For 11 crystals that contain calcium I calculated the volume per atom and minimum direct gap with LDA, running the calculations in CP2K. The table lists the results. The mean atomic mass is not a result of the calculations. It follows directly from each formula.

| crystal | structure | mean atomic mass (u) | volume per atom (Å³) | minimum direct gap (eV) |
|---|---|---|---|---|
| CaClF | P4/nmm | 32 | 16.1 | 5.63 |
| CaGeO3 | R-3 | 32 | 11.3 | 4.57 |
| CaTiO3 | R-3 | 27 | 11.6 | 3.74 |
| Ca3SO6 | P2_1/m | 25 | 12.9 | 3.53 |
| CaSnO3 | R-3 | 41 | 13.0 | 3.47 |
| CaSe | rock salt | 60 | 24.6 | 2.80 |
| Ca2TeSe | R3m | 72 | 37.2 | 2.55 |
| CaTe | P6_3/mmc | 84 | 37.3 | 2.37 |
| CaPbO3 | R-3 | 59 | 13.8 | 2.11 |
| CaIn2O4 | spinel | 48 | 14.0 | 2.03 |
| CaMg2Bi2 | P-3m1 | 101 | 28.7 | 0.69 |

The minimum direct gap ranges from 0.69 eV for CaMg2Bi2 up to 5.63 eV for CaClF. I see a tendency for crystals with a higher mean atomic mass to have a smaller minimum direct gap, with some exceptions. Ca2TeSe has a higher mean atomic mass than CaIn2O4 (72 u against 48 u), yet its minimum direct gap is larger (2.55 eV against 2.03 eV).

With LDA, calculated volumes are usually a bit too small, so the densities come out a bit too high.